Calculations with TPSS, run in VASP, supplied the mean nearest-neighbour distance, minimum direct gap and formation energy of the 10 crystals that contain arsenic collected in the table below. The mean atomic mass does not come from the calculations at all but simply from the composition in the formula.

\begin{tabular}{lrrrr}
\hline
crystal & mean nearest-neighbour distance (Å) & minimum direct gap (eV) & formation energy (eV/atom) & mean atomic mass (u) \\
\hline
Al3AsP2 (Imm2) & 2.3907 & 1.6 & -0.593 & 36 \\
AlAsO4 (I-4) & 1.7124 & 4.5 & -2.007 & 28 \\
Al3As2P (P3m1) & 2.4223 & 2.4 & -0.536 & 44 \\
BaPbAsI (Pmm2) & 3.0657 & 0.9 & -0.713 & 137 \\
Al2Ga3InAs6 (P3m1) & 2.4894 & 0.3 & -0.341 & 69 \\
Al3As2P (Imm2) & 2.4107 & 1.6 & -0.541 & 44 \\
Sb2As2Te5Se (Pm) & 2.8133 & 0.4 & -0.064 & 111 \\
Ga4As3P (Pm) & 2.4251 & 0.7 & -0.345 & 67 \\
Al4SbAs3 (P-43m) & 2.5122 & 0.8 & -0.371 & 57 \\
AlSbAsP (P3m1) & 2.5040 & 0.7 & -0.110 & 64 \\
\hline
\end{tabular}

Al2Ga3InAs6 has the smallest minimum direct gap in the table (0.3 eV), and AlAsO4 the largest (4.5 eV). There is a general trend linking the two properties. Crystals whose minimum direct gap is larger mostly have a formation energy that is lower. The trend does not always hold. Al3As2P (P3m1) has a larger minimum direct gap than BaPbAsI (2.4 eV against 0.9 eV), yet its formation energy is higher: -0.536 eV/atom compared with -0.713 eV/atom.